### On the maximum atomic spin moment and gap between filled and empty levels of gallium vacancies

Each of the 8 gallium vacancies in the table has been treated with HSE06 in VASP, and the maximum atomic spin moment and gap between filled and empty levels given there are the results of these calculations. The structures used here are those obtained from a preceding relaxation with PBEsol.

```
crystal   crystal structure                                                                defect  max. spin moment of an atom (μB)  gap between filled and empty levels (eV)
Al2GaAs3               P3m1  Ga vacancy, +1% biaxial strain in the (0001) plane, cell of 53 atoms                              0.29                                       0.3
Ga6SbAs5               P3m1                            Ga vacancy (site 2 of 6), cell of 35 atoms                              0.17                                       0.0
ScZnGaO4                R3m                                          Ga vacancy, cell of 27 atoms                              0.40                                       0.1
AlGaInN3               P3m1                            Ga vacancy (site 1 of 2), cell of 35 atoms                              0.48                                       0.0
GaAl3N4               P-43m                                          Ga vacancy, cell of 31 atoms                              0.47                                       1.2
Ga3InN4                P3m1                            Ga vacancy (site 2 of 3), cell of 31 atoms                              0.53                                       0.0
GaAs            zinc blende                                          Ga vacancy, cell of 53 atoms                              0.25                                       0.1
GaAlN2                 P3m1                            Ga vacancy (site 1 of 2), cell of 31 atoms                              0.55                                       1.1
```

Of the crystals listed, 4 contain aluminium. Their mean gap between filled and empty levels is 0.7 eV, against 0.1 eV for the remainder. Across these crystals, maximum atomic spin moment and gap between filled and empty levels appear to vary independently of one another.